Here is what I got for 13 crystals that contain gallium. The table lists their formation energy, effective electron mass, band gap and volume per atom, all calculated with PBE in the unnamed code.

```
crystal,formation energy (eV/atom),electron mass (mₑ),band gap (eV),volume per atom (Å³)
AlGaIn2Se6 (Cm),-0.5503,0.15,0.515,25.35
ScGa2N3 (P6_3mc),-0.7868,0.21,2.080,12.71
YGaO3 (R-3c),-2.6220,0.50,3.761,11.33
Al2GaTe2S2 (Pm),-0.4944,0.69,0.443,26.73
Al3Ga2BN6 (Cm),-0.8562,0.29,3.249,10.20
Sc5Ga3O12 (R3),-2.8373,0.58,3.981,11.20
Ga4In4As3P5 (Amm2),-0.2980,0.03,0.340,24.62
Al2Ga3InN6 (P3m1),-0.5995,0.18,1.034,12.05
Ga2In3P5 (I-4m2),-0.2949,0.06,0.671,24.12
Sc3GaN4 (P-43m),-1.2481,0.35,1.944,13.90
Ga4In4AsP7 (Pm),-0.3109,0.05,0.664,23.89
GaPO4 (P3_121),-2.0955,0.52,4.415,13.60
Al4Ga4Si3GeO20 (P1),-2.4283,0.40,3.530,11.81
```

As a rough trend, the entries with a higher formation energy have a smaller effective electron mass. It doesn't hold for every pair. For Al2GaTe2S2 I get a formation energy of -0.4944 eV/atom and an effective electron mass of 0.69 mₑ, for Sc3GaN4 a formation energy of -1.2481 eV/atom and an effective electron mass of 0.35 mₑ, so Al2GaTe2S2 has the higher formation energy but its effective electron mass is larger.

Al2GaTe2S2 has the largest effective electron mass in the table at 0.69 mₑ, and Ga4In4As3P5 has the smallest effective electron mass at 0.03 mₑ. The mean effective electron mass is 0.09 mₑ among the 5 crystals that contain indium, against 0.44 mₑ among those that don't.